## Comparing density of states near the Fermi level and volume per atom among crystals that contain barium

In this example we consider 10 crystals that contain barium. For each of them the density of states near the Fermi level and volume per atom were calculated at the PBE level using SIESTA, and the results are collected in the following table.

| crystal | DOS within 0.2 eV of the Fermi level (states/eV per atom) | volume per atom (Å³) |
|---|---|---|
| BaSnN3 (cubic perovskite) | 1.237 | 16.342 |
| Ba2LaIrO6 (R-3) | 0.371 | 16.149 |
| BaCaCu2O4 (Amm2) | 0.193 | 15.125 |
| BaLaBi2Sb2 (Cm) | 0.654 | 36.342 |
| BaCaNb2O6 (P4/mmm) | 0.254 | 13.510 |
| BaFe2P2 (I4/mmm) | 0.530 | 17.940 |
| BaFeO3 (cubic perovskite) | 0.221 | 12.420 |
| BaPd5 (P6/mmm) | 0.996 | 19.842 |
| BaSr3 (Fm-3m) | 1.052 | 52.929 |
| BaNi2As2 (C2/m) | 0.747 | 20.341 |

The volume per atom ranges from 12.420 Å³ for BaFeO3 to 52.929 Å³ for BaSr3. The table suggests a connection between density of states near the Fermi level and volume per atom. Crystals with a higher density of states near the Fermi level usually show a larger volume per atom as well. The trend does not hold for BaSnN3 and BaLaBi2Sb2. Although the density of states near the Fermi level of BaSnN3 is higher (1.237 states/eV per atom compared with 0.654 states/eV per atom), its volume per atom of 16.342 Å³ is smaller than the 36.342 Å³ of BaLaBi2Sb2. Of the crystals in the table, 4 contain oxygen. Their mean volume per atom is 14.301 Å³, whereas the remaining crystals have a mean of 27.289 Å³.